# Bulk modulus and volume per atom for a set of crystals of space group Fddd

The table below gives bulk modulus and volume per atom for 9 crystals of space group Fddd, calculated with PBE using the unnamed code. Keep in mind that the mean atomic mass is fixed by the formula alone and is not a calculated result.

| crystal | mean atomic mass (u) | bulk modulus (GPa) | volume per atom (Å³) |
|---|---|---|---|
| RuB2 | 40.9 | 297.9 | 8.970 |
| ScHO | 20.7 | 123.4 | 11.354 |
| AuHO | 71.3 | 103.9 | 11.592 |
| InHO | 43.9 | 105.4 | 12.335 |
| Al2Ru | 51.7 | 168.1 | 14.045 |
| YHO | 35.3 | 102.5 | 14.229 |
| ZrSi2 | 49.1 | 131.1 | 16.653 |
| LaHO | 52.0 | 83.3 | 17.563 |
| LiAuTe | 110.5 | 23.0 | 27.003 |

RuB2 has the highest bulk modulus in the table, at 297.9 GPa. The lowest bulk modulus belongs to LiAuTe, at 23.0 GPa. Across the table, a higher bulk modulus tends to go with a smaller volume per atom. ZrSi2 and AuHO are an example where the tendency fails: the bulk modulus of ZrSi2 is higher (131.1 GPa against 103.9 GPa), and still its volume per atom, 16.653 Å³, is larger than the 11.592 Å³ found for AuHO. A further exception is Al2Ru. Its bulk modulus is higher than that of ScHO (168.1 GPa against 123.4 GPa), but its volume per atom is larger (14.045 Å³ against 11.354 Å³).